**Calculated electron affinity and ionisation energy for films with (0001) faces**

Table of electron affinity and ionisation energy for 13 films with (0001) faces. The calculations were done in VASP 6.6.1 with LDA. Before these calculations, all structures had been relaxed with PBEsol.

```
crystal         crystal structure              film  electron affinity (eV)  ionisation energy (eV)
Rh2O3(0001)                  R-3c             9.2 Å                    4.94                    5.32
Ti3Zn2O8(0001)               R-3m             4.7 Å                    4.33                    6.83
GeO2(0001)                 P3_221             7.6 Å                    5.85                    8.54
Si3N4(0001)                P6_3/m             5.8 Å                    4.18                    6.47
Sc2O3(0001)                  R-3c             7.1 Å                    3.95                    8.67
Y2O3(0001)                   R-3c            10.0 Å                    1.40                    3.92
Lu2O3(0001)                 P-3m1            11.4 Å                    3.25                    6.79
Sn3N4(0001)                P6_3/m             6.9 Å                    5.32                    5.52
CdSnO3(0001)                  R-3            20.0 Å                    5.40                    6.76
GeSn(0001)                   R-3m  21.2 Å, H-capped                    4.62                    4.64
Al2S3(0001)                  R-3c             8.2 Å                    4.89                    7.18
Al2O3(0001)                  R-3c             6.5 Å                    2.38                    7.45
LiNbO3(0001)                  R-3            14.2 Å                    3.12                    7.06
```

Sorting by ionisation energy leaves the electron affinity column without any clear trend. A close match in ionisation energy doesn't mean a close electron affinity. Compare Lu2O3(0001) (6.79 eV, 3.25 eV) with CdSnO3(0001) (6.76 eV, 5.40 eV).